# Crystals of four elements compared by band gaps

We calculate the band gaps of 16 crystals of four elements with WC, using Quantum ESPRESSO, and collect the results in the table below. A relaxation with HSE06 provides the crystal structures used here. We take the mean atomic mass from the formula, so it does not depend on the calculations.

| crystal | band gap (eV) | mean atomic mass (u) |
|---|---|---|
| TiZn2GeO6 (R3) | 2.659 | 34.7 |
| Hf2SiGeO8 (I-4m2) | 4.955 | 48.8 |
| MgGe2SeS2 (I4/mmm) | 0.523 | 52.1 |
| Cd2SiGeP4 (I-4) | 1.244 | 56.2 |
| Ag2HgSiTe4 (I-42m) | 0.000 | 119.4 |
| Ba2TaBiO6 (R-3) | 2.507 | 76.1 |
| ZrTiZn2O6 (R3) | 3.161 | 36.6 |
| La2ScInO6 (P2_1/c) | 3.592 | 53.4 |
| SrSc2ZrO6 (P4/mmm) | 1.394 | 36.5 |
| TiZn2SnO6 (R3) | 2.750 | 39.3 |
| MgSn2SeS2 (I4/mmm) | 0.368 | 67.5 |
| ZnInPTe (R3m) | 0.322 | 84.7 |
| Ga4GeSb2Te (I-42m) | 0.000 | 90.3 |
| Ba2TaAsO6 (Fm-3m) | 2.304 | 62.7 |
| Cu2HgSiTe4 (I-42m) | 0.000 | 108.3 |
| Cu2ZnSnS4 (I-4) | 0.150 | 54.9 |

Crystals with a higher mean atomic mass tend to have a smaller band gap, although the trend is not strict. Compared with SrSc2ZrO6, La2ScInO6 has a higher mean atomic mass (53.4 u against 36.5 u) but a larger band gap (3.592 eV against 1.394 eV), contrary to the trend. The comparison of Hf2SiGeO8 with TiZn2GeO6 yields another exception. Here Hf2SiGeO8 shows the higher mean atomic mass, 48.8 u against 34.7 u, and nonetheless its band gap is larger, 4.955 eV against 2.659 eV. Averaged over the 8 crystals that contain oxygen, the band gap is 2.915 eV, compared with 0.326 eV for the rest.